We calculate the effective electron mass and effective hole mass of 6 crystals that contain selenium with revPBE+D3(BJ), using CP2K, and collect the results below. Before these runs, PBE+D3(BJ) relaxes each crystal structure.

| crystal | structure | electron mass (mₑ) | hole mass (mₑ) |
|---|---|---|---|
| GaIn3Se4 | Cm | 0.08 | 0.14 |
| GaIn3Se4 | Pm | 0.08 | 0.14 |
| Ga3In3Te2Se4 | Cm | 0.09 | 0.15 |
| In6Te2Se3S | Cm | 0.09 | 0.17 |
| Ga4TeSe3 | P3m1 | 0.09 | 0.17 |
| Ga7InSe7S | P3m1 | 0.12 | 0.24 |

Crystals with a larger effective hole mass mostly have a larger effective electron mass as well.